## Crystals of four elements, effective hole mass and band gap

Calculated values of the effective hole mass and band gap follow for 13 crystals of four elements. The method is PBEsol, and the program is VASP 6.6.1.

```
crystal             hole mass (mₑ)  band gap (eV)
Al7GaAs6P2 (Imm2)            0.240          1.151
MgZn2CdSe4 (Amm2)            0.322          1.191
YSc6InN8 (C2/m)              0.378          0.311
CaLiGaP2 (I-4m2)             0.384          0.449
CuAgBrCl (P3m1)              0.490          0.322
LaNbPb2O6 (Fm-3m)            0.546          1.569
Ti2TlSbO6 (Amm2)             0.585          1.700
Y4Hf3TiO14 (R-3m)            0.671          2.929
ZrTiCo2As2 (P-4m2)           1.099          1.115
CaZr2PbO6 (I-42m)            1.227          3.279
ScAl2Ga5O12 (R3)             2.190          3.467
Lu2TaNbO8 (Immm)             2.333          2.358
Cd2MoSiO7 (Cm)               3.314          2.280
```

- The effective hole mass ranges from 0.240 mₑ for Al7GaAs6P2 to 3.314 mₑ for Cd2MoSiO7.
- A larger effective hole mass generally goes with a larger band gap.
- An exception: CuAgBrCl, with a larger effective hole mass than Al7GaAs6P2 (0.490 mₑ against 0.240 mₑ), has a band gap of 0.322 eV, which is smaller than the 1.151 eV of Al7GaAs6P2.
- Of the crystals in the table, 7 contain oxygen. Their mean effective hole mass is 1.552 mₑ, against 0.485 mₑ for the remaining ones.

Calculated with PBEsol, band gaps usually come out smaller than measured.